### Crystals of space group I-4m2 that contain tellurium: formation energy, minimum optical phonon frequency and lattice parameter a

The formation energy, minimum optical phonon frequency and lattice parameter a of 11 crystals of space group I-4m2 that contain tellurium are shown below. They were computed with UPET at the PET-OMAD-S level.

| crystal | formation energy (eV/atom) | min. optical phonon at Γ (cm⁻¹) | a (Å) |
|---|---|---|---|
| KLiCdTe2 | -0.831 | 58.8 | 4.492 |
| Zn3Te2S | -0.497 | 50.4 | 4.133 |
| MgCd2Te3 | -0.526 | 33.6 | 4.584 |
| Cd3Te2S | -0.436 | 31.6 | 4.437 |
| Zn2HgTe2Se | -0.366 | 29.5 | 4.275 |
| Sc2SnTe4 | -0.850 | 26.1 | 5.952 |
| CdHg2Te3 | -0.214 | 11.4 | 4.608 |
| Hg3Te2S | -0.131 | 10.2 | 4.462 |
| SnBiSbTe4 | -0.102 | -56.2 | 6.178 |
| InGeSbTe4 | -0.060 | -75.5 | 5.980 |
| GeBi2Te4 | -0.055 | -86.3 | 6.143 |

Of the crystals in the table, KLiCdTe2 has the highest minimum optical phonon frequency, at 58.8 cm⁻¹. GeBi2Te4 has the lowest, at -86.3 cm⁻¹. Crystals with a higher minimum optical phonon frequency mostly have a lower formation energy.

Zn3Te2S goes against this tendency when set beside Sc2SnTe4. Its minimum optical phonon frequency is higher (50.4 cm⁻¹ against 26.1 cm⁻¹). Its formation energy is higher (-0.497 eV/atom against -0.850 eV/atom). Only one element changes in the series Zn3Te2S 50.4 cm⁻¹, Cd3Te2S 31.6 cm⁻¹, Hg3Te2S 10.2 cm⁻¹. Each step down the group lowers the minimum optical phonon frequency. Averaged over the 4 crystals that contain cadmium, the minimum optical phonon frequency is 33.9 cm⁻¹. Averaged over the others, it is -14.5 cm⁻¹. The table lists imaginary phonon frequencies as negative numbers. A structure with such a frequency is not stable in the form shown.